For 14 crystals of two elements, the net spin moments per atom were calculated with LDA, using SIESTA, and the results are collected in the following table. Structural relaxation was carried out beforehand, with PBEsol. Of the quantities listed, only the mean atomic mass is obtained from the formula rather than from the calculations.

```
crystal    structure  net moment per atom (μB)  mean atomic mass (u)
Co3Rh          P-6m2                     0.000                  69.9
CrSb     zinc blende                     1.500                  86.9
Mn4N           Pm-3m                     0.323                  46.8
Co6Pd          P-3m1                     1.387                  65.7
VAu4            C2/m                     0.000                 167.8
FeNi3          Fm-3m                     1.081                  58.0
MnNi          P4/mmm                     0.000                  56.8
Co6Cu          P-3m1                     1.306                  59.6
Co4N           Pm-3m                     1.203                  49.9
MnCo3         P4/mmm                     1.944                  57.9
Co3Ru4          R-3m                     0.100                  83.0
Ni2Pd      CdI2 type                     0.546                  74.6
NiO             R-3m                     0.000                  37.3
MnB2          P6/mmm                     0.000                  25.5
```

The mean atomic mass of FeNi3, 58.0 u, lies close to that of MnCo3, 57.9 u. The net spin moment per atom, however, is 1.081 μB for FeNi3 and 1.944 μB for MnCo3. Knowing the mean atomic mass of a crystal in this table does not allow a reliable estimate of its net spin moment per atom.